The maximum zone-centre phonon frequency without LO shift and Debye temperature of 13 crystals that contain copper were determined by EAM calculations in LAMMPS and are presented below.

| crystal | max. phonon at Γ, no LO shift (cm⁻¹) | elastic Debye temperature (K) |
|---|---|---|
| TaCuAgPt (Pmmm) | 203 | 217 |
| CuAgPt (P3m1) | 207 | 261 |
| Cu2AgPt (I4/mmm) | 238 | 259 |
| CoCuAg2 (P4mm) | 238 | 281 |
| AlCu7Ag8 (P3m1) | 267 | 254 |
| Al3Cu4Ag3 (P3m1) | 278 | 282 |
| AlCu2Pt (P-3m1) | 279 | 213 |
| CoCu3 (I4/mmm) | 289 | 367 |
| Co3Cu5 (P2/m) | 298 | 378 |
| CoCu (C2/m) | 298 | 386 |
| CoNi3Cu4 (R3m) | 304 | 412 |
| Co2NiCu3 (P-3m1) | 306 | 387 |
| Al5Cu (Pmmn) | 406 | 443 |

In general, the Debye temperature is higher where the maximum zone-centre phonon frequency without LO shift is higher, although the relation is not strict. One departure from the trend concerns AlCu2Pt and CuAgPt: the maximum zone-centre phonon frequency without LO shift of AlCu2Pt is higher (279 cm⁻¹ versus 207 cm⁻¹), yet its Debye temperature (213 K) is lower than that of CuAgPt (261 K). For the 4 entries that contain platinum, the mean Debye temperature amounts to 238 K, as against 354 K for the rest.